For 18 point defects in crystals that contain germanium, the table gives the change in volume per atom and distance to the site's neighbours obtained from MACE-MPA-0 calculations in MACE 0.3.16.

\begin{tabular}{lrrrr}
\hline
crystal & crystal structure & defect & change in volume (\%) & mean distance to neighbours (Å) \\
\hline
Si7Ge5 & R3 & 7.14\% P & -1.066 & 2.38 \\
Si7Ge3 & Cm & P-doped, cell of 30 atoms & -0.892 & 2.36 \\
K3LiGe4 & Pnma & Ba-doped, cell of 32 atoms & -0.630 & 3.87 \\
Al6Ge5 & R-3c & P-doped, cell of 66 atoms & -0.481 & 2.57 \\
Pd2SiGe & Pmc2\_1 & Ni-doped, cell of 32 atoms & -0.219 & 2.65 \\
SiGe5 & P3m1 & 10\% Ga & 0.047 & 2.47 \\
HfTiSiGe & Pmmm & 12.5\% Ga & 0.077 & 2.84 \\
Si2Ge3C & P3m1 & Ga-doped, cell of 24 atoms & 0.112 & 2.39 \\
GeTe & R3m & Na-doped, cell of 32 atoms & 0.519 & 3.15 \\
Ti3GeO8 & P2/m & 6.25\% H & 0.611 & 2.07 \\
Si4GeSn3 & R3m & 6.25\% Al & 0.752 & 2.64 \\
Hf3Ge3N8 & R3 & O-doped, cell of 28 atoms & 1.868 & 2.08 \\
Pt8Si5Ge3 & Pm & Bi-doped, cell of 32 atoms & 2.662 & 2.87 \\
Si5GeC4 & Imm2 & 25\% B & 2.869 & 1.98 \\
Si3Ge3N8 & R-3m & Sb-doped, cell of 28 atoms & 3.932 & 2.08 \\
GeSn & wurtzite & 25\% Sb & 6.117 & 2.85 \\
Si2GeN4 & P2\_1/m & Bi-doped, cell of 28 atoms & 6.567 & 2.09 \\
ZnCu2GeSe4 & I-42m & 25\% Pb & 10.635 & 2.90 \\
\hline
\end{tabular}

At 10.635 %, the change in volume per atom of ZnCu2GeSe4 with 25% Pb is the largest in the set. That of Si7Ge5 with 7.14% P, -1.066 %, is the smallest. For these crystals, knowing the distance to the site's neighbours says little about the change in volume per atom. With a distance to the site's neighbours of 2.87 Å for Bi-doped Pt8Si5Ge3 and 2.90 Å for ZnCu2GeSe4 with 25% Pb, the two are almost alike in this respect, while their changes in volume per atom of 2.662 % and 10.635 % differ clearly.